We calculated the Young's modulus and volume per atom of 8 crystals that contain aluminium with PET-OMat-S. The runs were done in UPET. The table below collects the results.

```
crystal            Young's modulus (GPa)  volume per atom (Å³)
V3Al3BiSb2 (C2)                   186.96                 17.49
Al3Co3CuPt (P4mm)                 205.02                 12.20
Al3Ga4InAs8 (Pm)                   91.01                 24.39
AlCo2Ru (Heusler)                 155.81                 12.46
AlRe2B2 (Cmmm)                    324.35                 10.76
AlGa6Sb7 (R3m)                     73.89                 30.05
AlGa2AuP4 (Pm)                     72.69                 21.10
Al4Cu4PdSn (Cm)                   126.15                 15.29
```

Crystals with a higher Young's modulus tend to have a smaller volume per atom. The trend is not strict. V3Al3BiSb2 and AlCo2Ru form an exception. V3Al3BiSb2 leads in Young's modulus, with 186.96 GPa against 155.81 GPa. Its volume per atom is larger nonetheless, with 17.49 Å³ against 12.46 Å³. The Young's modulus barely separates AlGa6Sb7 (73.89 GPa) from AlGa2AuP4 (72.69 GPa). The volume per atom does, with 30.05 Å³ against 21.10 Å³. The Young's modulus spans from 72.69 GPa for AlGa2AuP4 to 324.35 GPa for AlRe2B2. For the 3 crystals that contain gallium, the Young's modulus averages 79.20 GPa. For the others, it averages 199.66 GPa.